### Band gap and mean nearest-neighbour distance across crystals that contain selenium

The table lists band gap and mean nearest-neighbour distance for 9 crystals that contain selenium, calculated at the HSE06+D3 level with VASP. The column of mean atomic mass follows directly from each formula.

```
crystal            band gap (eV)  mean nearest-neighbour distance (Å)  mean atomic mass (u)
H2SeC10O2F4 (P-1)           4.01                               1.3152                 16.27
Al2Se5 (C2/m)               2.17                               2.4041                 64.12
AlSe (P6_3/mmc)             1.99                               2.4404                 52.98
As2Se3 (C2/m)               1.04                               2.4556                 77.35
HgSe (P3_221)               1.59                               2.5083                139.78
Al2TeSe (P3m1)              1.83                               2.5423                 65.13
Bi6Te3Se2S4 (Cm)            1.73                               2.8409                128.19
Bi2TeSeS (C2/m)             0.83                               2.8861                131.32
BiSbTe2Se (P2/m)            0.46                               2.9845                132.98
```

Crystals with a larger band gap mostly have a lower mean atomic mass. HgSe and Bi2TeSeS run against this trend. The band gap of HgSe is larger (1.59 eV against 0.83 eV), but its mean atomic mass is higher (139.78 u against 131.32 u).